## Minimum direct gaps across crystals of space group Pmm2

For 10 crystals of space group Pmm2, the minimum direct gaps below were calculated with HSE06@PBE in GPAW 26.7.0. Geometries were relaxed with r2SCAN in a preceding step. Mean atomic masses are taken from the formula and were not calculated.

```
crystal,minimum direct gap (eV),mean atomic mass (u)
MgCdHg2Te4,1.0,131
Cd4Te3Se,1.2,114
MgCdHg2Se4,1.0,107
MgCdHg2S4,1.6,83
ZrSn2Pb3O9,3.4,73
KHf2BiO6,4.9,70
Al5GaAs6,2.1,55
Rb2TaNbO6,4.3,54
K2TaNbO6,4.0,45
Li2TaNbO6,4.5,38
```

The minimum direct gap of Al5GaAs6 is 2.1 eV, that of Rb2TaNbO6 4.3 eV, although their mean atomic mass is nearly the same (55 u against 54 u). Where the mean atomic mass is higher, the minimum direct gap is mostly smaller.

One exception: KHf2BiO6 has a higher mean atomic mass than K2TaNbO6 (70 u against 45 u), while its minimum direct gap is larger (4.9 eV against 4.0 eV). The minimum direct gap averages 4.2 eV over the 5 crystals that contain oxygen and 1.4 eV over all others.